Table of band gap and electron affinity for films that contain oxygen

This table contains 11 films that contain oxygen together with their band gap and electron affinity, each calculated with rev-vdW-DF2 as implemented in VASP 6.6.1. The calculations used crystal structures that had been relaxed with r2SCAN.

| crystal | crystal structure | film | band gap (eV) | electron affinity (eV) |
|---|---|---|---|---|
| ZnCdO2(11-20) | P3m1 | 10.1 Å | 0.63 | 5.257 |
| GeSnO4(010) | Cmmm | 10.0 Å | 1.02 | 6.340 |
| CdGeO3(11-20) | R-3c | 5.3 Å | 1.20 | 5.205 |
| SnSiO4(010) | Cmmm | 12.9 Å | 1.61 | 5.866 |
| Zn3SO2(110) | Cmc2_1 | 5.1 Å | 1.95 | 4.485 |
| Ta2O5(010) | Pmmn | 6.5 Å | 1.96 | 3.853 |
| SiGeO4(001) | P2_1/c | 9.4 Å | 2.67 | 4.676 |
| Ga2O3(0001) | R-3c | 6.7 Å | 3.00 | 4.178 |
| CaMoO4(001) | I4_1/a | 5.7 Å | 3.62 | 3.910 |
| ZrHfO4(010) | Pc | 15.7 Å | 3.74 | 3.747 |
| Sc2O3(100) | C2/m | 22.5 Å | 3.76 | 3.006 |

Crystals with a larger electron affinity tend to have a smaller band gap, although not without exception. One deviation concerns Ga2O3(0001) and Ta2O5(010): with 4.178 eV against 3.853 eV, Ga2O3(0001) has the larger electron affinity, yet its band gap, 3.00 eV, is larger than the 1.96 eV of Ta2O5(010). Ta2O5(010) and CaMoO4(001) have nearly the same electron affinity (3.853 eV and 3.910 eV) but clearly different values of band gap (1.96 eV and 3.62 eV). With 6.340 eV, the electron affinity of GeSnO4(010) is the largest in the set. With 3.006 eV, that of Sc2O3(100) is the smallest.